**Minimum direct gap, lattice parameter a and density of crystals with the antifluorite structure**

Below, 12 crystals with the antifluorite structure are compared by their minimum direct gap, lattice parameter a and density. Every entry is a calculated result, obtained with r2SCAN in the unnamed code.

```
crystal  minimum direct gap (eV)   a (Å)  density (g/cm³)
Li2S                       4.958  5.6907            1.656
Li2O                       6.203  4.5729            2.076
K2O                        2.766  6.3639            2.428
Be2C                       4.648  4.3209            2.473
Na2O                       2.635  5.4970            2.478
Ca2C                       0.413  6.2569            2.499
Ca2Ge                      0.831  7.1724            2.750
Li2Se                      4.101  5.9852            2.876
Rb2Se                      2.506  8.0488            3.183
Li2Te                      3.827  6.5132            3.401
Mg2Sn                      2.012  6.7612            3.596
Rb2O                       2.476  6.7486            4.040
```

A larger minimum direct gap usually goes together with a smaller lattice parameter a in this table. The tendency does not hold for Rb2Se and Ca2C: Rb2Se has the larger minimum direct gap, 2.506 eV against 0.413 eV, but a larger lattice parameter a, 8.0488 Å against 6.2569 Å.